## Change in volume per atom, distance to the site's neighbours and substitution energy of tin-doped crystals that contain germanium

The table lists the change in volume per atom, distance to the site's neighbours and substitution energy of 8 tin-doped crystals that contain germanium, calculated with LDA in CP2K.

| crystal | crystal structure | defect | change in volume (%) | mean distance to neighbours (Å) | substitution energy (eV) |
|---|---|---|---|---|---|
| GeO2 | P4_2/mnm | Sn-doped, cell of 48 atoms | 1.77 | 1.99 | 0.91 |
| Si3Ge2C | P3m1 | Sn-doped, cell of 24 atoms | 2.29 | 2.44 | 1.10 |
| Si7Ge | Pm | Sn-doped, cell of 32 atoms | 1.42 | 2.51 | 0.47 |
| SiGe2 | I-4m2 | Sn-doped, cell of 30 atoms | 1.49 | 2.54 | 0.31 |
| Ge | diamond | Sn-doped, cell of 32 atoms | 1.49 | 2.55 | 0.25 |
| SiGe2Pb | R3m | Sn-doped, cell of 28 atoms | -0.55 | 2.56 | -0.43 |
| GeSb2Te2S2 | R3m | Sn-doped, cell of 28 atoms | 1.47 | 2.93 | -0.29 |
| GeSb2Te4 | R-3m | Sn-doped, cell of 28 atoms | 1.25 | 3.02 | -0.41 |

As a tendency, the distance to the site's neighbours was smaller for crystals with a higher substitution energy. Sn-doped Si3Ge2C and Sn-doped GeO2 did not follow this tendency. Sn-doped Si3Ge2C had the higher substitution energy of the two (1.10 eV against 0.91 eV), but its distance to the site's neighbours of 2.44 Å was larger than the 1.99 Å of Sn-doped GeO2. Defect energies were given for neutral defects, with atoms exchanged with the pure elements.